Below are 10 films with (11-20) faces with their electron affinity, minimum direct gap and ionisation energy, each calculated with HSE06 using VASP 6.6.1. The crystal structures were relaxed beforehand with r2SCAN.

| crystal | crystal structure | film | electron affinity (eV) | minimum direct gap (eV) | ionisation energy (eV) |
|---|---|---|---|---|---|
| Sc3AlN4(11-20) | R-3m | 4.6 Å | 2.857 | 0.992 | 3.79 |
| CaZrNi2Sb2(11-20) | R3m | 8.7 Å | 3.287 | 0.754 | 3.95 |
| Sr2Au2AsP(11-20) | P-6m2 | 6.6 Å | 3.720 | 0.436 | 4.16 |
| PbTe(11-20) | NiAs type | 11.2 Å | 4.260 | 0.296 | 4.56 |
| Al4Sb3As(11-20) | R3m | 10.7 Å | 4.172 | 1.591 | 5.37 |
| HgCdTe2(11-20) | R3m | 9.4 Å | 3.946 | 1.617 | 5.56 |
| GaAlAs2(11-20) | R3m | 6.0 Å | 4.728 | 1.082 | 5.64 |
| ZnCdO2(11-20) | R3m | 5.1 Å | 4.176 | 2.361 | 6.54 |
| NaSbO3(11-20) | R-3 | 8.0 Å | 4.483 | 3.633 | 8.11 |
| TiO2(11-20) | P6_222 | 12.4 Å | 3.571 | 4.776 | 8.35 |

On the whole, a larger minimum direct gap goes with a higher ionisation energy, but not in every case. One exception is Sc3AlN4(11-20), with a minimum direct gap of 0.992 eV and an ionisation energy of 3.79 eV, compared with PbTe(11-20), with a minimum direct gap of 0.296 eV and an ionisation energy of 4.56 eV. Its minimum direct gap is larger, but its ionisation energy is lower. In this table, TiO2(11-20) has the largest minimum direct gap, at 4.776 eV, and PbTe(11-20) the smallest, at 0.296 eV. Averaged over the 3 crystals that contain oxygen, the minimum direct gap is 3.590 eV. For the rest of the table it is 0.967 eV.